# Table of volume per atom, effective electron mass and band gap for crystals of space group Fm-3m

Below are 6 crystals of space group Fm-3m with their volume per atom, effective electron mass and band gap, each calculated with PBE using SIESTA. With PBE, calculated band gaps tend to fall short of measured ones. Some of these crystals exist only on paper, and calculations of this kind cannot show whether all of them can be made.

```
crystal    volume per atom (Å³)  electron mass (mₑ)  band gap (eV)
CsLiTa2O6                 13.32                0.40            2.0
Ba2CaMoO6                 15.11                0.86            2.0
Cs2NaBiF6                 19.81                3.02            5.0
K2NaAsCl6                 28.20                0.55            3.0
K2ScAuCl6                 28.60                0.52            2.1
K2PtBr6                   32.58                0.49            0.9
```

Cs2NaBiF6 has the largest band gap in the table (5.0 eV), and K2PtBr6 has the smallest (0.9 eV). Where the band gap is larger, the effective electron mass is mostly larger as well. K2ScAuCl6 runs against this: its band gap is larger than that of Ba2CaMoO6 (2.1 eV against 2.0 eV), but its effective electron mass is smaller (0.52 mₑ against 0.86 mₑ).